This report covers 8 crystals that contain cobalt. Their net spin moment per atom outside the frozen 4f shells, formation energy and volume per atom were obtained from PBE calculations carried out in VASP 6.6.1 and are given in the following table. The column for mean atomic mass requires no calculation, since it is determined by the formula.

| crystal | structure | mean atomic mass (u) | net moment per atom, without frozen 4f (μB) | formation energy (eV/atom) | volume per atom (Å³) |
|---|---|---|---|---|---|
| SmIn3Co | P4/mmm | 110.75 | 0.1 | -0.224 | 21.86 |
| ErCoGe | Pnma | 99.61 | 0.0 | -0.676 | 17.13 |
| Tm3Ga8Co3 | Immm | 88.67 | 0.0 | -0.487 | 16.96 |
| HoCoSi | Pnma | 83.98 | 0.0 | -0.737 | 16.43 |
| DyGa2Co3 | P6/mmm | 79.79 | 0.2 | -0.371 | 14.84 |
| NdMn4Co8 | I4/mmm | 64.27 | 1.2 | 0.051 | 12.42 |
| Er3Co5Ni6B4 | P6/mmm | 66.21 | 0.2 | -0.457 | 11.77 |
| Ho2Co5B4 | C2/m | 60.71 | 0.1 | -0.434 | 11.60 |

Crystals with a higher formation energy tend to have a larger net spin moment per atom outside the frozen 4f shells as well, although the relation is not strict. This does not hold for SmIn3Co and Er3Co5Ni6B4. The formation energy is -0.224 eV/atom for SmIn3Co and -0.457 eV/atom for Er3Co5Ni6B4, while the net spin moment per atom outside the frozen 4f shells is 0.1 μB and 0.2 μB, so the net spin moment per atom outside the frozen 4f shells of SmIn3Co is smaller. The values of formation energy are bounded by those of NdMn4Co8 and HoCoSi, at 0.051 eV/atom and -0.737 eV/atom respectively.

Volumes obtained with PBE are usually slightly larger than measured ones, so the densities are slightly too low.